# Crystals that contain mercury and their effective hole masses

The table below lists the effective hole masses of 9 crystals that contain mercury, as calculated with PBE+D3(BJ) in VASP 6.6.1. The mean atomic mass follows from the formula and is therefore not a calculated result.

```
crystal             mean atomic mass (u)  hole mass (mₑ)
CdHg3Cl8 (P-42m)                    83.1            0.87
CdHgBr4 (P-4m2)                    105.4            0.76
CdHg3Br8 (P-42m)                   112.8            0.66
CdHg3I8 (P-42m)                    144.1            0.48
SrHgPBr (Pmm2)                      99.8            0.95
CdHgI4 (P-4m2)                     136.8            0.56
CdHg3Br8 (Pmm2)                    112.8            0.66
Cd2Hg2I5Cl3 (Pmm2)                 113.9            0.79
CaHgCl4 (P-4m2)                     63.7            1.15
```

The mean atomic mass and the effective hole mass tend to move in opposite directions: where the mean atomic mass is higher, the effective hole mass is usually smaller. Compare Cd2Hg2I5Cl3 with CdHg3Br8 (P-42m). The mean atomic mass is higher for Cd2Hg2I5Cl3 (113.9 u, against 112.8 u), while the effective hole mass of Cd2Hg2I5Cl3 is larger (0.79 mₑ, against 0.66 mₑ).

For the 3 crystals that contain chlorine, the effective hole mass averages 0.94 mₑ, against 0.68 mₑ for the other crystals. The effective hole mass ranges from 0.48 mₑ for CdHg3I8 to 1.15 mₑ for CaHgCl4.